I used MACE with MACE-MPA-0 to calculate the volume per atom and elastic constant C13 of 18 crystals that contain carbon. The table collects the results.

| crystal | structure | volume per atom (Å³) | C13 (GPa) |
|---|---|---|---|
| RuMoCN | P-6m2 | 10.0 | 202 |
| Nb2CrCN2 | P-3m1 | 10.2 | 168 |
| Ti3NbC4 | R-3m | 10.5 | 167 |
| Ta2Mo2CN3 | P3m1 | 10.7 | 237 |
| HfTiCN | R-3m | 11.1 | 151 |
| Mo2Si3C5 | P3m1 | 11.4 | 109 |
| Mn6ZnAlC2 | P4/mmm | 11.4 | 97 |
| HfNb4C5 | R-3m | 11.6 | 219 |
| Ge5C7 | P3m1 | 11.6 | 34 |
| VGaC2 | P6_3mc | 12.1 | 117 |
| Mn6GaInC2 | P4/mmm | 12.1 | 93 |
| ZrHfCN | P3m1 | 12.4 | 104 |
| Ti7VC4 | R3m | 13.0 | 70 |
| Ti4Al2CO | P-3m1 | 13.4 | 106 |
| Ti6ZnAlC2 | P4/mmm | 14.1 | 79 |
| SnPb3C4 | P3m1 | 18.3 | 41 |
| CaPCN | R3m | 19.6 | 39 |
| Na6CS | P-6m2 | 22.0 | 11 |

The volume per atom ranges from 10.0 Å³ for RuMoCN to 22.0 Å³ for Na6CS. In most pairs of crystals, the one with the higher elastic constant C13 has the smaller volume per atom. One deviation concerns Ti4Al2CO and Ge5C7: with 106 GPa against 34 GPa, Ti4Al2CO has the higher elastic constant C13, yet its volume per atom, 13.4 Å³, is larger than the 11.6 Å³ of Ge5C7.